# Crystals that contain aluminium: transverse speed of sound and minimum direct gap

Below are 6 crystals that contain aluminium with their transverse speed of sound and minimum direct gap. All values were calculated with revPBE+D3(BJ) using CP2K 2026.2.

```
crystal	structure	transverse speed of sound (km/s)	minimum direct gap (eV)
AlIn2Sb3	P3m1	2.08	0.276
InAlSb2	P-4m2	2.20	0.689
AlIn2As3	P3m1	2.42	0.310
AlSb	wurtzite	2.64	1.139
Al2AsP	R3m	3.81	2.308
AlInO3	R32	3.86	2.689
```

AlInO3 has the highest transverse speed of sound (3.86 km/s), while AlIn2Sb3 has the lowest transverse speed of sound (2.08 km/s). As a tendency, a larger minimum direct gap goes with a higher transverse speed of sound. For InAlSb2 and AlIn2As3 the order is different: InAlSb2 has the larger minimum direct gap (0.689 eV versus 0.310 eV), while its transverse speed of sound (2.20 km/s) is lower than that of AlIn2As3 (2.42 km/s). The 3 crystals that contain antimony have a mean transverse speed of sound of 2.31 km/s, against 3.36 km/s for the others.